How crystals that contain tin compare in formation energy, density and mean nearest-neighbour distance

Using the unnamed code and r2SCAN, we calculated the formation energy, density and mean nearest-neighbour distance for 15 crystals that contain tin, and the table shows the results. The average atomic mass comes from the chemical formula rather than from the calculations.

```json
[
  {"crystal": "Ti2Sn3O10", "structure": "P-42_1m", "formation energy (eV/atom)": -2.43, "density (g/cm³)": 5.9, "mean atomic mass (u)": 40.79, "mean nearest-neighbour distance (Å)": 1.99},
  {"crystal": "ZnCuSn2O6", "structure": "R3", "formation energy (eV/atom)": -1.48, "density (g/cm³)": 6.8, "mean atomic mass (u)": 46.23, "mean nearest-neighbour distance (Å)": 2.04},
  {"crystal": "CaLaSn", "structure": "P6_3/mmc", "formation energy (eV/atom)": -0.71, "density (g/cm³)": 5.3, "mean atomic mass (u)": 99.23, "mean nearest-neighbour distance (Å)": 3.31},
  {"crystal": "Zr6AlSnC2", "structure": "Fm-3m", "formation energy (eV/atom)": -0.65, "density (g/cm³)": 6.4, "mean atomic mass (u)": 71.71, "mean nearest-neighbour distance (Å)": 2.46},
  {"crystal": "Sn2Pb2Te3Se", "structure": "Pmmm", "formation energy (eV/atom)": -0.41, "density (g/cm³)": 7.2, "mean atomic mass (u)": 139.20, "mean nearest-neighbour distance (Å)": 3.15},
  {"crystal": "AuPd2SnSb", "structure": "P3m1", "formation energy (eV/atom)": -0.29, "density (g/cm³)": 10.9, "mean atomic mass (u)": 130.06, "mean nearest-neighbour distance (Å)": 2.72},
  {"crystal": "AgAuPd2Sn", "structure": "P3m1", "formation energy (eV/atom)": -0.20, "density (g/cm³)": 11.2, "mean atomic mass (u)": 127.28, "mean nearest-neighbour distance (Å)": 2.69},
  {"crystal": "Ni2AuSn", "structure": "Pm-3m", "formation energy (eV/atom)": -0.01, "density (g/cm³)": 12.4, "mean atomic mass (u)": 108.27, "mean nearest-neighbour distance (Å)": 2.62},
  {"crystal": "GaIn2Sn3", "structure": "I-4m2", "formation energy (eV/atom)": 0.12, "density (g/cm³)": 7.0, "mean atomic mass (u)": 109.25, "mean nearest-neighbour distance (Å)": 2.95},
  {"crystal": "Si2Sn", "structure": "Cm", "formation energy (eV/atom)": 0.15, "density (g/cm³)": 3.9, "mean atomic mass (u)": 58.29, "mean nearest-neighbour distance (Å)": 2.44},
  {"crystal": "Ga4GeSn3", "structure": "I-42m", "formation energy (eV/atom)": 0.17, "density (g/cm³)": 6.7, "mean atomic mass (u)": 88.46, "mean nearest-neighbour distance (Å)": 2.69},
  {"crystal": "Ge4SnPb3", "structure": "I-42m", "formation energy (eV/atom)": 0.18, "density (g/cm³)": 6.9, "mean atomic mass (u)": 128.85, "mean nearest-neighbour distance (Å)": 2.70},
  {"crystal": "AlCuSnAs2", "structure": "Pmmm", "formation energy (eV/atom)": 0.21, "density (g/cm³)": 5.3, "mean atomic mass (u)": 71.82, "mean nearest-neighbour distance (Å)": 2.60},
  {"crystal": "CoSnPb", "structure": "Ima2", "formation energy (eV/atom)": 0.28, "density (g/cm³)": 11.0, "mean atomic mass (u)": 128.28, "mean nearest-neighbour distance (Å)": 2.74},
  {"crystal": "HfSiSnC", "structure": "P3m1", "formation energy (eV/atom)": 0.60, "density (g/cm³)": 7.4, "mean atomic mass (u)": 84.32, "mean nearest-neighbour distance (Å)": 2.28}
]
```

In this table, mean atomic mass and formation energy show no clear connection. No crystal in the table exceeds the formation energy of HfSiSnC, at 0.60 eV/atom, and none falls below that of Ti2Sn3O10, at −2.43 eV/atom.